## Calculated values: volume per atom, longitudinal speed of sound, Debye temperature and elastic constant C33 of crystals of space group P3m1

This table covers 10 crystals of space group P3m1. Their volume per atom, longitudinal speed of sound, Debye temperature and elastic constant C33 were obtained from calculations with PET-OMAD-S in UPET 0.3.1.

| crystal | volume per atom (Å³) | longitudinal speed of sound (km/s) | elastic Debye temperature (K) | C33 (GPa) |
|---|---|---|---|---|
| Hg4TeSe2S | 29.30 | 2.85 | 136.88 | 80.07 |
| Al2GaIn3Sb6 | 31.69 | 3.80 | 218.34 | 86.00 |
| Ge5Sn7 | 29.58 | 3.60 | 204.07 | 89.98 |
| Zn3Cd3TeS5 | 23.34 | 4.23 | 233.91 | 110.28 |
| Al2GaBiAs2 | 25.61 | 4.13 | 252.55 | 110.32 |
| In2AsP | 26.80 | 4.27 | 253.23 | 112.11 |
| Al2SbP | 24.45 | 5.43 | 336.92 | 126.26 |
| Al3SbP2 | 23.03 | 5.95 | 374.69 | 138.75 |
| Zn3Be2Hg3S8 | 19.98 | 4.34 | 269.70 | 158.16 |
| Ta2Nb2CN | 13.47 | 5.35 | 372.65 | 382.95 |

Of all entries, the highest elastic constant C33 belongs to Ta2Nb2CN (382.95 GPa) and the lowest elastic constant C33 to Hg4TeSe2S (80.07 GPa). Where the Debye temperature is higher, the elastic constant C33 is usually higher too. One departure from the trend concerns Al2GaIn3Sb6 and Ge5Sn7. The Debye temperature is 218.34 K for Al2GaIn3Sb6 and 204.07 K for Ge5Sn7, while the elastic constant C33 is 86.00 GPa and 89.98 GPa respectively, so the elastic constant C33 of Al2GaIn3Sb6 is lower.